For this exercise we calculated the distance to the site's neighbours, change in volume per atom and substitution energy of 8 point defects in crystals that contain silicon with PET-OMAD-S, using UPET, and collected the results in the table.

| crystal | crystal structure | defect | mean distance to neighbours (Å) | change in volume (%) | substitution energy (eV) |
|---|---|---|---|---|---|
| SiO2 | P4_2/mnm | Al-doped, cell of 24 atoms | 1.86 | 1.9 | 1.450 |
| SiB3 | Imma | Sn-doped, cell of 32 atoms | 2.18 | 2.5 | 0.951 |
| CoSi2 | fluorite | Re-doped, cell of 24 atoms | 2.32 | 1.1 | 1.039 |
| Si3Ge2 | R-3m | Ga-doped, cell of 30 atoms | 2.41 | 0.5 | 0.111 |
| Si7Ge | Pm | As-doped, cell of 32 atoms | 2.42 | -0.1 | 0.239 |
| SiGe2Sn | R3m | Ga-doped, cell of 32 atoms | 2.46 | -1.6 | -0.229 |
| SiGe | I2_12_12_1 | Sb-doped, cell of 32 atoms | 2.59 | 2.1 | 0.803 |
| SiGeSn2 | P3m1 | In-doped, cell of 32 atoms | 2.70 | 1.1 | 0.544 |

- Of the crystals in the table, Al-doped SiO2 has the highest substitution energy, 1.450 eV, and Ga-doped SiGe2Sn has the lowest, -0.229 eV.
- In most cases, the crystal with the higher substitution energy also has the larger change in volume per atom.
- Al-doped SiO2 and Sn-doped SiB3 go against this. The substitution energy is higher for Al-doped SiO2 (1.450 eV) than for Sn-doped SiB3 (0.951 eV), whereas the change in volume per atom of Al-doped SiO2, 1.9 %, is smaller than that of Sn-doped SiB3, 2.5 %.
- If we take only the 5 crystals that contain germanium, we find a mean substitution energy of 0.294 eV, compared with 1.147 eV for all others.